**A table of gap between filled and empty levels and defect formation energy for point defects in crystals that contain silicon**

What we had here were 9 point defects in crystals that contain silicon, and for each of them we calculated the gap between filled and empty levels and defect formation energy with PBEsol, using VASP.

\begin{tabular}{lrrrr}
\hline
crystal & crystal structure & defect & gap between filled and empty levels (eV) & defect formation energy (eV) \\
\hline
Si3Ge3N8 & R3 & Si-on-Ge antisite, cell of 28 atoms & 3.059 & -2.44 \\
Si5Ge & Imm2 & Si-on-Ge antisite, cell of 30 atoms & 0.557 & 0.01 \\
Si4Ge5Sn & Imm2 & Sn-on-Ge antisite (site 1 of 5), cell of 30 atoms & 0.071 & 0.30 \\
SiGe7 & C2/m & Ge vacancy (site 4 of 5), cell of 31 atoms & 0.000 & 2.63 \\
Si2Ge5 & C2/m & Si vacancy (next to 3 Ge and 1 Si), cell of 27 atoms & 0.000 & 2.68 \\
Si5Ge6Sn & Pmm2 & Sn interstitial, cell of 25 atoms & 0.000 & 2.78 \\
Si5Ge3 & Cm & Ge vacancy (site 3 of 3), cell of 31 atoms & 0.000 & 2.88 \\
Sc2Ga2SiO8 & C2/m & Ga-on-Sc antisite, cell of 39 atoms & 3.236 & 3.78 \\
Si2GeN4 & Pm & Ge interstitial, cell of 43 atoms & 1.014 & 5.04 \\
\hline
\end{tabular}

Put side by side, defect formation energy and gap between filled and empty levels showed no clear relation for these crystals. Each defect was neutral, and its energy counted atoms as exchanged with the pure elements.